This table holds calculated values for 8 point defects in crystals that contain lithium. It gives their change in volume per atom and density of states near the Fermi level. PBEsol in GPAW 26.7.0 was used.

| crystal | crystal structure | defect | change in volume (%) | DOS within 0.4 eV of the Fermi level (states/eV per atom) |
|---|---|---|---|---|
| LiCdC12 | P6/mmm | Pb-doped, cell of 56 atoms | -3.562 | 0.215 |
| Na5Li3 | Im-3m | Hf-doped, cell of 32 atoms | -3.376 | 0.571 |
| Li | hcp | Ga-doped, cell of 72 atoms | -1.627 | 0.460 |
| Li2GaAu | F-43m | Ge-doped, cell of 32 atoms | 0.019 | 0.297 |
| LiTlGe | P6_3mc | 25% Sn | 0.465 | 0.286 |
| LiGa2Pt | Heusler | Mg-doped, cell of 32 atoms | 0.751 | 0.237 |
| LiGa2Ni | Heusler | Ru-doped, cell of 32 atoms | 1.162 | 0.312 |
| Li3Zn | Fm-3m | Bi-doped, cell of 32 atoms | 2.043 | 0.401 |

There is no clear link between the change in volume per atom and the density of states near the Fermi level here. Mean density of states near the Fermi level of the 3 crystals that contain gallium: 0.282 states/eV per atom. Mean density of states near the Fermi level of the others: 0.387 states/eV per atom. The largest value of the density of states near the Fermi level is 0.571 states/eV per atom, for Hf-doped Na5Li3. The smallest is 0.215 states/eV per atom, for Pb-doped LiCdC12.